### Crystals that contain tin: volume per atom and formation energy

Below you'll find 13 crystals that contain tin with their volume per atom and formation energy. These are calculated values. The method was MACE-MPA-0, run in MACE. The mean atomic mass is simply taken from the composition.

\begin{tabular}{lrrrr}
\hline
crystal & structure & volume per atom (Å³) & formation energy (eV/atom) & mean atomic mass (u) \\
\hline
Si6GeSn2C7 & Imm2 & 13.15 & 0.328 & 35 \\
Si3Ge4Sn & P-43m & 23.20 & 0.069 & 62 \\
CoNiSn2 & Pnnm & 17.36 & -0.109 & 89 \\
CoNiSn4 & P4/nmm & 20.20 & -0.135 & 99 \\
In7Au4Sn & P-43m & 25.11 & -0.235 & 143 \\
CdSnSe2 & P-4m2 & 34.35 & -0.387 & 97 \\
Cu4SiGeSn2O12 & R3 & 10.45 & -1.362 & 39 \\
BaRuSnPbO6 & I-4 & 13.79 & -1.661 & 66 \\
SrSnO3 & R-3c & 13.74 & -2.378 & 51 \\
ScTaSn2O6 & Pmm2 & 14.64 & -2.461 & 56 \\
SrHfSnPbO6 & P4/mmm & 14.08 & -2.524 & 69 \\
Hf2SnO6 & Immm & 10.99 & -2.958 & 64 \\
Ba3Zr2SnO9 & P4/mmm & 15.19 & -3.031 & 57 \\
\hline
\end{tabular}

- CdSnSe2 comes out with the largest volume per atom, 34.35 Å³. At the other end is Cu4SiGeSn2O12, with 10.45 Å³.
- Crystals with a larger volume per atom mostly have a higher mean atomic mass as well. It is a tendency, not a strict rule.
- Si3Ge4Sn is one case that doesn't fit. Its volume per atom of 23.20 Å³ is larger than the 14.08 Å³ of SrHfSnPbO6. Its mean atomic mass of 62 u is lower than the 69 u of SrHfSnPbO6.
- A further case is ScTaSn2O6 next to Hf2SnO6. The volume per atom is 14.64 Å³ for ScTaSn2O6 and 10.99 Å³ for Hf2SnO6, which makes it larger for ScTaSn2O6. The mean atomic mass of ScTaSn2O6, at 56 u, is still lower than that of Hf2SnO6, at 64 u.
- The 7 crystals that contain oxygen have a mean volume per atom of 13.27 Å³. The others average 22.23 Å³.